Calculated birefringence, static permittivity, electronic permittivity and lattice parameter a of crystals of space group I-4 that contain sulfur

To get a feel for how such data can be read, we start from a table of 8 crystals of space group I-4 that contain sulfur. Their birefringence, static permittivity, electronic permittivity and lattice parameter a were calculated with PBEsol in Quantum ESPRESSO 7.5.

```
crystal  birefringence, extraordinary less ordinary index  static relative permittivity  electronic relative permittivity   a (Å)
GeSnS4                                             0.0778                          9.64                             6.056  5.7022
SiGeS4                                             0.0503                          8.62                             5.900  5.5543
Ga2CdS4                                           -0.0022                          9.43                             6.155  5.5120
CaAl2S4                                           -0.0759                         10.10                             5.081  6.2775
LiZnPS4                                            0.0157                          7.78                             5.071  5.7195
BeSO4                                              0.0080                          4.39                             2.417  4.5221
Al2CdS4                                           -0.0268                          8.22                             5.304  5.5248
CdSO4                                              0.0067                          5.53                             2.421  5.3078
```

Reading down the column, we find that the lattice parameter a is largest for CaAl2S4, at 6.2775 Å, and smallest for BeSO4, at 4.5221 Å. As a rule of thumb for this table, a larger lattice parameter a mostly comes with a higher static permittivity, even if not every pair of crystals follows it. The comparison of LiZnPS4 with Ga2CdS4 goes against the trend. Although LiZnPS4 has the larger lattice parameter a of the two, 5.7195 Å rather than 5.5120 Å, its static permittivity is lower: 7.78 against 9.43.